# The density of states near the Fermi level and maximum shift of a host atom of carbon interstitials

The values in the table below are the density of states near the Fermi level and maximum shift of a host atom of 9 carbon interstitials, calculated with r2SCAN using the unnamed plane-wave code.

```
crystal    crystal structure                                                                     defect  DOS within 0.4 eV of the Fermi level (states/eV per atom)  max. shift of a host atom (Å)
Ru                       hcp                                           C interstitial, cell of 37 atoms                                                       0.76                           0.10
Ir                       fcc                                           C interstitial, cell of 28 atoms                                                       0.87                           0.11
ZrAl3                 I4/mmm                                           C interstitial, cell of 41 atoms                                                       0.26                           0.16
ThZn4                 I4/mmm  C interstitial, −1.5% biaxial strain in the (001) plane, cell of 26 atoms                                                       0.44                           0.24
BaSi2              CdI2 type                                           C interstitial, cell of 28 atoms                                                       0.34                           0.36
RuWN2                   P3m1                                           C interstitial, cell of 33 atoms                                                       0.43                           0.55
Ti6CN5                  C2/m                                           C interstitial, cell of 25 atoms                                                       0.38                           0.60
Hf5TaCN5                P3m1                                           C interstitial, cell of 37 atoms                                                       0.24                           0.71
CsSrGa4H4               P2/m                                           C interstitial, cell of 41 atoms                                                       0.12                           2.62
```

The density of states near the Fermi level ranges from 0.12 states/eV per atom for the C interstitial in CsSrGa4H4 up to 0.87 states/eV per atom for the C interstitial in Ir. The density of states near the Fermi level and the maximum shift of a host atom broadly run against each other here, so that a higher density of states near the Fermi level usually comes with a smaller maximum shift of a host atom. An example that does not follow the pattern is the C interstitial in RuWN2, whose density of states near the Fermi level of 0.43 states/eV per atom exceeds the 0.26 states/eV per atom of the C interstitial in ZrAl3, while the maximum shift of a host atom of the C interstitial in RuWN2 (0.55 Å) is larger than that of the C interstitial in ZrAl3 (0.16 Å).